**Calculated minimum direct gaps of crystals of space group P3m1**

For 8 crystals of space group P3m1, the minimum direct gaps were calculated with PBE using GPAW 26.7.0 with local orbitals, and the results are collected in the following table. Before these calculations, all structures were relaxed with r2SCAN. No calculation is needed for the mean atomic mass, which is given by the formula.

| crystal | mean atomic mass (u) | minimum direct gap (eV) |
|---|---|---|
| Mg3Cd3SeS5 | 54 | 1.6 |
| SrGaSiH | 47 | 1.3 |
| Ca8MgCdSe10 | 62 | 1.2 |
| Zn3Cd3SeS5 | 64 | 1.2 |
| MgZn8CdSe10 | 72 | 1.0 |
| Cd3Pb3SeS5 | 100 | 0.9 |
| SiGe2 | 58 | 0.8 |
| ZnCd2TeSe2 | 96 | 0.6 |

In most cases, a crystal with a higher mean atomic mass has a smaller minimum direct gap. An exception to the tendency is found in Zn3Cd3SeS5 and SiGe2, where the mean atomic mass is higher for Zn3Cd3SeS5 (64 u versus 58 u) while the minimum direct gap of Zn3Cd3SeS5 is larger (1.2 eV versus 0.8 eV).

Taken on their own, the 3 crystals that contain magnesium give a mean minimum direct gap of 1.3 eV, against 1.0 eV for the rest. With 1.6 eV, Mg3Cd3SeS5 shows the largest minimum direct gap of the set, whereas ZnCd2TeSe2, at 0.6 eV, shows the smallest minimum direct gap.